# Computed volume per atom and Poisson's ratio in crystals that contain lanthanum

The following table gives the volume per atom and Poisson's ratio of 7 crystals that contain lanthanum. Every value in it was calculated with PBEsol in Quantum ESPRESSO.

```
crystal	volume per atom (Å³)	Poisson's ratio
LaAlSi (I4_1md)	22.209	0.219
KLaTe2 (R-3m)	37.547	0.258
LaSc3As4 (Pm-3m)	22.319	0.249
La3ScN (Pm-3m)	26.410	0.262
K3LaY2Te6 (C2/m)	35.298	0.252
LaCN2F (Cmcm)	12.915	0.329
CaLa (P4/mmm)	37.057	0.288
```

A plot of volume per atom against Poisson's ratio for these crystals would show no clear trend. I find the largest volume per atom for KLaTe2, at 37.547 Å³, and the smallest for LaCN2F, at 12.915 Å³.